## Results for crystals that contain hydrogen: band gaps

The table lists the band gaps of 9 crystals that contain hydrogen, calculated with optB86b-vdW in VASP. Structures come from an earlier relaxation with PBEsol. The mean atomic mass is not a calculated result. It follows from the formula.

```
crystal  structure  mean atomic mass (u)  band gap (eV)
KCaLuH6      P-6m2                    29          2.049
KHF2        I4/mcm                    20          7.211
KLuCdH6       P3m1                    37          0.894
KHBr2       I4/mcm                    50          4.498
KLuMgH6       P3m1                    27          1.568
CsHClF        Ima2                    47          5.174
MnNiH4      P4/mmm                    20          0.000
KHCl2       I4/mcm                    28          5.568
KLuZnH6       P3m1                    32          1.141
```

The band gap is largest for KHF2 and smallest for MnNiH4, with values of 7.211 eV and 0.000 eV. In this set, the mean atomic mass does not follow the band gap in any clear way. Down the group, the band gap drops steadily (KHF2 7.211 eV, KHCl2 5.568 eV, KHBr2 4.498 eV).